The outward shift of the neighbours and maximum shift of a host atom of 11 silicon vacancies in crystals that contain nitrogen are given below. These values come from calculations with PBEsol in VASP.

```
crystal     crystal structure                                      defect  mean outward shift of neighbours (Å)  max. shift of a host atom (Å)
Si3N4                  P6_3/m                Si vacancy, cell of 41 atoms                                  0.09                          0.177
Si2GeN4                P2_1/m  Si vacancy (site 2 of 2), cell of 27 atoms                                  0.10                          0.191
Si3Ge3N8                   Pm  Si vacancy (site 3 of 3), cell of 27 atoms                                  0.08                          0.208
ZnSiN2                   R-3m                Si vacancy, cell of 27 atoms                                  0.23                          0.228
Zn2SiGeN4                  Pc                Si vacancy, cell of 31 atoms                                  0.22                          0.279
Si5GeN8                    Cc  Si vacancy (site 4 of 5), cell of 27 atoms                                  0.13                          0.302
Si3Ge2SnN8                 Pm  Si vacancy (site 3 of 3), cell of 27 atoms                                  0.00                          0.312
MgSiN2                  I-42d                Si vacancy, cell of 31 atoms                                  0.34                          0.343
Mg2SiSnN4                 I-4                Si vacancy, cell of 39 atoms                                  0.40                          0.407
Ge2SiN4                  Imma                Si vacancy, cell of 27 atoms                                  0.41                          0.675
Ga2CuSiN4               P-6m2                Si vacancy, cell of 31 atoms                                  0.38                          0.762
```

The maximum shift of a host atom and the outward shift of the neighbours go roughly hand in hand here. A larger maximum shift of a host atom generally comes with a larger outward shift of the neighbours. The Si vacancy in Si3Ge2SnN8 and the Si vacancy in Si2GeN4 run against this tendency. Although the Si vacancy in Si3Ge2SnN8 has the larger maximum shift of a host atom (0.312 Å, compared with 0.191 Å for the Si vacancy in Si2GeN4), its outward shift of the neighbours of 0.00 Å is smaller than the 0.10 Å of the Si vacancy in Si2GeN4.